# Table of band gaps for crystals that contain germanium

For 12 crystals that contain germanium, I ran GLLB-SC calculations in GPAW 26.7.0 and collected the band gaps in the table below. All geometries come from an earlier relaxation with PBE. Unlike the other columns, the mean atomic mass comes from the formula, not from the calculations.

| crystal | structure | band gap (eV) | mean atomic mass (u) |
|---|---|---|---|
| Mg2SiGeN4 | P2_1 | 5.51 | 25.67 |
| GeO2 | R32 | 5.98 | 34.88 |
| GeO2 | P4_2/mnm | 2.95 | 34.88 |
| ZnGeO3 | R-3 | 4.03 | 37.20 |
| WGeO5 | I4mm | 3.62 | 48.07 |
| SiGe | C2/m | 0.90 | 50.36 |
| GeSnN2 | Ima2 | 1.42 | 54.84 |
| SiGe5 | Imm2 | 0.40 | 65.21 |
| Hf2GeN4 | Pm | 2.89 | 69.38 |
| Ge5Te3SeS | Cm | 1.07 | 85.70 |
| GeSnSe2 | Cm | 0.41 | 87.32 |
| MgHgGeSe4 | I-4 | 1.61 | 87.63 |

SiGe5 sits at the low end with a band gap of 0.40 eV, and GeO2 (R32) at the high end with 5.98 eV. The band gap and the mean atomic mass tend to move in opposite directions in this table. Compare MgHgGeSe4 with SiGe5: at 1.61 eV against 0.40 eV, the band gap of MgHgGeSe4 is larger, while its mean atomic mass of 87.63 u is higher than the 65.21 u of SiGe5. Averaged over the 4 entries that contain oxygen, the band gap is 4.15 eV. The remaining crystals average 1.78 eV.